This table covers 17 tin-doped crystals that contain phosphorus. The columns give change in volume per atom, distance to the site's neighbours and substitution energy, calculated with PBEsol in GPAW.

| crystal | crystal structure | defect | change in volume (%) | mean distance to neighbours (Å) | substitution energy (eV) |
|---|---|---|---|---|---|
| BPO4 | I-4 | Sn-doped, cell of 30 atoms | 5.51 | 1.94 | 5.812 |
| AlInP2 | R3m | Sn-doped, cell of 28 atoms | 2.47 | 2.66 | 2.212 |
| WP2 | Cmc2_1 | Sn-doped, cell of 36 atoms | 1.77 | 2.40 | 2.026 |
| Al3SbAsP | P3m1 | Sn-doped, cell of 24 atoms | 2.78 | 2.59 | 1.964 |
| AlP | wurtzite | Sn-doped, cell of 36 atoms | 1.13 | 2.54 | 1.862 |
| Al2InP3 | P3m1 | Sn-doped, cell of 24 atoms | 1.76 | 2.55 | 1.728 |
| Al2AsP | P3m1 | Sn-doped, cell of 36 atoms | 1.23 | 2.60 | 1.712 |
| CaCd2P2 | P-3m1 | Sn-doped, cell of 30 atoms | 2.15 | 2.90 | 1.649 |
| ZnGeP2 | I-42d | Sn-doped, cell of 32 atoms | 2.13 | 2.57 | 1.529 |
| Al4As3P | R3m | Sn-doped, +3% biaxial strain in the (0001) plane, cell of 32 atoms | 0.16 | 2.62 | 1.371 |
| AlInAsP | R3m | Sn-doped, cell of 28 atoms | 0.46 | 2.59 | 1.127 |
| Al2SbP | R3m | Sn-doped, cell of 28 atoms | -0.21 | 2.59 | 1.044 |
| Ru4AsP | P4mm | Sn-doped, cell of 24 atoms | 1.74 | 2.69 | 0.937 |
| Al3In3AsP5 | P3m1 | Sn-doped, cell of 48 atoms | 0.25 | 2.58 | 0.912 |
| Zn2SiGeP4 | I-4 | Sn-doped, cell of 32 atoms | 2.20 | 2.48 | 0.713 |
| KTiPBr2 | P-6m2 | Sn-doped, cell of 35 atoms | 2.51 | 2.82 | 0.627 |
| B5Sb2AsP2 | R3m | Sn-doped, cell of 30 atoms | -0.21 | 2.21 | 0.551 |

The distance to the site's neighbours and the substitution energy show no clear relation in this table. The distance to the site's neighbours is largest for Sn-doped CaCd2P2 (2.90 Å) and smallest for Sn-doped BPO4 (1.94 Å). The defects are neutral. Their energies are for atoms exchanged with the pure elements.